Table of elastic constant C11, Young's modulus, volume per atom and elastic constant C44 for crystals that contain platinum

The elastic constant C11, Young's modulus, volume per atom and elastic constant C44 of 17 crystals that contain platinum were obtained from PET-MAD-S 1.6 calculations run in UPET, and the results are tabulated here.

| crystal | C11 (GPa) | Young's modulus (GPa) | volume per atom (Å³) | C44 (GPa) |
|---|---|---|---|---|
| PtRhRu2 (P4mm) | 493 | 355.9 | 13.99 | 153.54 |
| PtRu9 (P-6m2) | 466 | 358.7 | 13.70 | 117.82 |
| Pt5Rh (P4/mmm) | 300 | 133.5 | 15.13 | 48.64 |
| AuPt (R-3m) | 268 | 99.3 | 16.32 | 19.78 |
| InPt7 (Fm-3m) | 253 | 130.2 | 15.73 | 55.96 |
| ZnAgPt2 (P4/mmm) | 221 | 152.1 | 15.21 | 79.56 |
| CoPtSeO (R3m) | 214 | 170.7 | 13.63 | 53.79 |
| Pt2Bi3Sb (R-3) | 142 | 101.1 | 25.10 | 40.93 |
| Ga3Pt2Sn (R3m) | 128 | 48.1 | 18.70 | 16.97 |
| In2Pt (antifluorite) | 119 | 60.9 | 21.92 | 21.30 |
| Cd3Pt2Sn (R3m) | 117 | 47.1 | 21.76 | 16.87 |
| InHgPt (P3m1) | 110 | 39.5 | 22.25 | 14.53 |
| Hg3PtTeSe3 (P4/mmm) | 106 | 55.8 | 23.33 | 15.23 |
| Ti3PtS8 (R-3m) | 104 | 74.1 | 19.68 | 20.64 |
| LiInPtSn (F-43m) | 98 | 47.8 | 18.01 | 32.65 |
| K2PtCl6 (Fm-3m) | 25 | 21.7 | 26.19 | 9.62 |
| Rb2PtCl6 (Fm-3m) | 21 | 19.6 | 27.81 | 10.04 |

The elastic constant C44 ranged from 9.62 GPa for K2PtCl6 to 153.54 GPa for PtRhRu2. In most cases, a higher elastic constant C44 went with a higher Young's modulus. The tendency did not hold for LiInPtSn and AuPt. LiInPtSn had an elastic constant C44 of 32.65 GPa and a Young's modulus of 47.8 GPa, while AuPt had 19.78 GPa and 99.3 GPa, so the higher elastic constant C44 came with the lower Young's modulus.